Calculated values (PET-MAD-S 1.6, UPET) of the formation energy, bulk modulus and elastic constant C33 are tabulated for 9 crystals that contain boron.

| crystal | formation energy (eV/atom) | bulk modulus (GPa) | C33 (GPa) |
|---|---|---|---|
| Ca3BBr3N2 (R32) | -1.931 | 20.5 | 32.0 |
| YB2C2 (P4/mbm) | -0.591 | 177.8 | 192.9 |
| Nb5MoB3C3 (P3m1) | -0.543 | 301.9 | 338.6 |
| AlB4P5 (R3m) | -0.371 | 140.5 | 352.2 |
| Ga5BAs2N4 (P3m1) | -0.344 | 139.6 | 294.6 |
| MoB2 (P6/mmm) | -0.283 | 218.7 | 279.9 |
| Ga6BSb7 (R3m) | -0.088 | 53.3 | 117.2 |
| InB2Sb2As (I-4m2) | 0.234 | 49.8 | 71.9 |
| AlB4Sb5 (R3m) | 0.307 | 85.1 | 202.1 |

The formation energy of AlB4Sb5, 0.307 eV/atom, is the highest formation energy in the table. At the other end stands Ca3BBr3N2 with -1.931 eV/atom. The formation energy does not follow the bulk modulus in any clear way here. A mean formation energy of 0.151 eV/atom is found for the 3 crystals that contain antimony, against -0.677 eV/atom for the rest.